Point defects in crystals that contain oxygen: computed defect formation energy and gap between filled and empty levels

The table below lists the defect formation energy and gap between filled and empty levels of 8 point defects in crystals that contain oxygen, all calculated with PBE in Quantum ESPRESSO.

| crystal | crystal structure | defect | defect formation energy (eV) | gap between filled and empty levels (eV) |
|---|---|---|---|---|
| HfSi2SnO8 | I-4m2 | Sn-on-Si antisite (site 2 of 2), cell of 36 atoms | 5.9 | 2.39 |
| TiMnO3 | R-3 | Mn-on-Ti antisite, cell of 40 atoms | 4.1 | 0.79 |
| Mg2ZnCdO4 | P4/mmm | O vacancy (next to 2 Cd and 4 Mg), cell of 31 atoms | 3.8 | 1.19 |
| WO3 | P4/nmm | H interstitial, cell of 33 atoms | 2.5 | 0.34 |
| AlInO3 | R32 | O vacancy (2-fold site), cell of 39 atoms | 4.9 | 1.43 |
| MgO | wurtzite | O vacancy, +2.25% biaxial strain in the (0001) plane, cell of 35 atoms | 6.1 | 2.05 |
| VBi2AsO8 | I-4 | H interstitial, cell of 25 atoms | 0.6 | 0.28 |
| ZrO2 | fluorite | H interstitial, cell of 25 atoms | 2.8 | 1.50 |

- A tendency can be seen for the defect formation energy to be higher in crystals whose gap between filled and empty levels is larger.
- An exception to the tendency is found in the H interstitial in ZrO2 and the Mn-on-Ti antisite in TiMnO3, where the gap between filled and empty levels is larger for the H interstitial in ZrO2 (1.50 eV versus 0.79 eV) while the defect formation energy of the H interstitial in ZrO2 is lower (2.8 eV versus 4.1 eV).
- The defect formation energy spans from 0.6 eV for the H interstitial in VBi2AsO8 up to 6.1 eV for the O vacancy in MgO.

Here the defects carry no charge, and their energies are taken with the pure elements as the source and sink of atoms.